## Computed values of density, volume per atom and effective hole mass for crystals that contain selenium

For 11 crystals that contain selenium, the density, volume per atom and effective hole mass were calculated with r2SCAN+D4, using the unnamed plane-wave code. The results are given in the table below.

| crystal | density (g/cm³) | volume per atom (Å³) | hole mass (mₑ) |
|---|---|---|---|
| Ga3InSe4 (P2_1/m) | 5.1 | 25.95 | 0.303 |
| In4TeSe2S (Pm) | 5.2 | 30.79 | 0.278 |
| Al4Se3S (P3m1) | 3.2 | 24.30 | 0.577 |
| Mg3Zn2CdSe6 (P3m1) | 4.3 | 25.25 | 0.526 |
| Bi4Se3S3 (P2/m) | 7.0 | 27.90 | 0.476 |
| Ga4TeSe2S (P3m1) | 4.9 | 25.30 | 0.275 |
| H3Se2C4NO (P-1) | 2.7 | 13.18 | 0.524 |
| Ga2Se2S (Imm2) | 4.6 | 23.74 | 1.084 |
| Mg6SeS5 (P-62m) | 3.0 | 17.96 | 0.592 |
| H8SeC13 (P2/c) | 1.7 | 10.75 | 4.523 |
| Mg4ZnCdSe6 (P3m1) | 4.0 | 25.85 | 0.540 |

Of all crystals listed, H8SeC13 has the largest effective hole mass (4.523 mₑ), while Ga4TeSe2S has the smallest (0.275 mₑ). Crystals with a larger volume per atom tend to have a smaller effective hole mass. The tendency does not hold for every pair. For Al4Se3S, the volume per atom is larger than for H3Se2C4NO (24.30 Å³ and 13.18 Å³), but the effective hole mass is larger (0.577 mₑ and 0.524 mₑ).